This table gives the mean nearest-neighbour distance, band gap and formation energy of 12 crystals of space group Pmm2 that contain oxygen. The figures were calculated, using r2SCAN within VASP.

\begin{tabular}{lrrr}
\hline
crystal & mean nearest-neighbour distance (Å) & band gap (eV) & formation energy (eV/atom) \\
\hline
K2Sc2TeSO2 & 2.34 & 0.00 & -2.08 \\
K2Ga2TeSO2 & 2.24 & 0.00 & -1.23 \\
KLaZr2O6 & 2.19 & 3.75 & -3.54 \\
KLaHf2O6 & 2.18 & 4.11 & -3.65 \\
KLaTi2O6 & 2.10 & 2.23 & -3.38 \\
TaPb2BiO6 & 2.09 & 1.72 & -1.86 \\
CsRb6Na5O12 & 2.08 & 1.78 & -1.11 \\
HfTi2Pb3O9 & 2.03 & 2.44 & -2.67 \\
Hf2TiMoO8 & 2.01 & 1.02 & -3.21 \\
ZrHfTi2O8 & 1.98 & 2.69 & -3.49 \\
LiNb2AlO6 & 1.85 & 0.00 & -2.62 \\
WSiO4 & 1.83 & 0.00 & -2.31 \\
\hline
\end{tabular}

The series KLaTi2O6 2.23 eV, KLaZr2O6 3.75 eV, KLaHf2O6 4.11 eV replaces one element by the next one down its group, and the band gap grows each time. There is a tendency, rather than a strict rule, for a higher formation energy to accompany a smaller band gap. The trend does not hold for CsRb6Na5O12 and LiNb2AlO6. Although the formation energy of CsRb6Na5O12 is higher (-1.11 eV/atom against -2.62 eV/atom), its band gap of 1.78 eV is larger than the 0.00 eV of LiNb2AlO6.